Calculated values of band gap and ionisation energy follow for 12 films with (110) faces. Method: PBEsol. Program: VASP 6.6.1.

```json
[
  {"crystal": "AlIn2N3(110)", "crystal structure": "–", "film": "11 Å, Al at the surface", "band gap (eV)": 0.3, "ionisation energy (eV)": 5.3},
  {"crystal": "MgVO3(110)", "crystal structure": "Cmcm", "film": "18.6 Å", "band gap (eV)": 0.4, "ionisation energy (eV)": 3.9},
  {"crystal": "MgSnAs2(110)", "crystal structure": "I-42d", "film": "6.5 Å", "band gap (eV)": 0.4, "ionisation energy (eV)": 5.1},
  {"crystal": "AlSb(110)", "crystal structure": "zinc blende", "film": "19.6 Å", "band gap (eV)": 0.6, "ionisation energy (eV)": 4.8},
  {"crystal": "InAgSe2(110)", "crystal structure": "I-42d", "film": "12.9 Å", "band gap (eV)": 0.8, "ionisation energy (eV)": 5.5},
  {"crystal": "Sc3Al2N5(110)", "crystal structure": "I4/mmm", "film": "8.7 Å", "band gap (eV)": 0.8, "ionisation energy (eV)": 3.6},
  {"crystal": "HfSnS4(110)", "crystal structure": "–", "film": "8 Å, S at the surface", "band gap (eV)": 0.9, "ionisation energy (eV)": 6.2},
  {"crystal": "MgCdSe2(110)", "crystal structure": "Pmn2_1", "film": "7.6 Å", "band gap (eV)": 1.1, "ionisation energy (eV)": 5.6},
  {"crystal": "Sc3InN4(110)", "crystal structure": "P4/mmm", "film": "4.5 Å", "band gap (eV)": 1.1, "ionisation energy (eV)": 3.8},
  {"crystal": "GaInTl2Se4(110)", "crystal structure": "P2/m", "film": "13.6 Å", "band gap (eV)": 1.1, "ionisation energy (eV)": 4.7},
  {"crystal": "CdSe(110)", "crystal structure": "–", "film": "9 Å, Se at the surface", "band gap (eV)": 1.4, "ionisation energy (eV)": 5.7},
  {"crystal": "SrTe(110)", "crystal structure": "–", "film": "9 Å, Sr at the surface", "band gap (eV)": 1.6, "ionisation energy (eV)": 4.3}
]
```

No clear pattern links the band gap to the ionisation energy among these crystals.